**Table of densities of states near the Fermi level for crystals that contain titanium**

The following table gathers 7 crystals that contain titanium, together with their densities of states near the Fermi level as calculated at the PBE+rVV10L level in VASP. The crystal structures used here had been relaxed beforehand with r2SCAN. Unlike the other columns, the mean atomic mass was not calculated but simply follows from the formula of each crystal.

| crystal | structure | DOS within 0.2 eV of the Fermi level (states/eV per atom) | mean atomic mass (u) |
|---|---|---|---|
| HfTiWC2 | R3m | 0.32 | 86.8 |
| TiWO4 | Cmmm | 0.60 | 49.3 |
| Ti2VCN2 | I4mm | 0.46 | 31.1 |
| HfTiNbN3 | I4mm | 0.33 | 60.2 |
| Ti2MoCN2 | I4mm | 0.44 | 38.6 |
| TiWSi4 | Amm2 | 0.58 | 57.3 |
| HfTiMo2C4 | C2/m | 0.33 | 58.3 |

If you plot the density of states near the Fermi level against the mean atomic mass, most points follow a falling trend, so a higher mean atomic mass usually means a lower density of states near the Fermi level. You can see an exception in TiWO4 and Ti2VCN2: TiWO4 has the higher mean atomic mass of the two, 49.3 u compared with 31.1 u, and still its density of states near the Fermi level (0.60 states/eV per atom) is higher than that of Ti2VCN2 (0.46 states/eV per atom). Calculations of this kind do not show whether all of these crystals can actually be made, and some of them exist only on paper.